## Calculated band gap, electron affinity and ionisation energy for films with (010) faces

Using GPAW 26.7.0 and PBE, the band gap, electron affinity and ionisation energy were calculated for 11 films with (010) faces. The results are tabulated below. Before these calculations, all structures were relaxed with LDA.

```
crystal             crystal structure    film  band gap (eV)  electron affinity (eV)  ionisation energy (eV)
HfSiO4(010)                      Cmmm  12.9 Å            1.7                   5.490                     7.2
ZrHfO4(010)                        Pc  15.0 Å            3.5                   3.584                     7.1
Si2N2O(010)                    Cmc2_1  11.0 Å            3.3                   3.029                     6.3
Mg2CdHg2Te3S2(010)                 Cm   8.7 Å            1.7                   3.880                     5.6
Ta2O5(010)                       Cmmm  19.4 Å            1.0                   4.567                     5.6
Al2Ga3P5(010)                      Cm   7.7 Å            1.3                   4.263                     5.5
GaAl3As4(010)                      Cm   9.9 Å            1.5                   3.886                     5.4
ZnCd2Te2Se(010)                  Imm2  10.9 Å            1.2                   3.854                     5.1
GaIn2AsP2(010)                   Imm2   6.1 Å            0.4                   4.462                     4.9
Ge2Sb2Se5(010)                     Cm   5.6 Å            0.9                   3.463                     4.4
ZnCdSb3I(010)                      Cc   5.0 Å            0.9                   3.283                     4.2
```

The largest band gap in the table belongs to ZrHfO4(010) (3.5 eV), and the smallest to GaIn2AsP2(010) (0.4 eV). A larger band gap usually goes with a higher ionisation energy in this table. The trend does not hold for GaAl3As4(010) and Ta2O5(010). Although the band gap of GaAl3As4(010) is larger (1.5 eV compared with 1.0 eV), its ionisation energy of 5.4 eV is lower than the 5.6 eV of Ta2O5(010).